**Results for films that contain oxygen: minimum direct gap and surface energy**

The minimum direct gap and surface energy of 7 films that contain oxygen were computed in the unnamed code at the r2SCAN level and are listed here.

| crystal | crystal structure | film | minimum direct gap (eV) | surface energy (J/m²) |
|---|---|---|---|---|
| SiO2(100) | P4_32_12 | 12.6 Å | 3.2 | 2.202 |
| MgTiO3(0001) | R-3 | 18.7 Å | 2.9 | 2.127 |
| MgZnO2(11-20) | R-3m | 7.5 Å | 1.3 | 2.110 |
| ScInCdO4(11-20) | R3m | 7.0 Å | 2.1 | 1.111 |
| LiNbO3(0001) | R-3 | 9.5 Å | 4.5 | 0.331 |
| In2MoO6(001) | P4_2/mnm | 4.8 Å | 1.6 | 1.601 |
| TiO2(100) | Pbcn | 6.8 Å | 3.0 | 1.429 |

The surface energy does not follow the minimum direct gap in any clear way here. Of all entries, LiNbO3(0001) reaches the largest minimum direct gap (4.5 eV) and MgZnO2(11-20) the smallest (1.3 eV).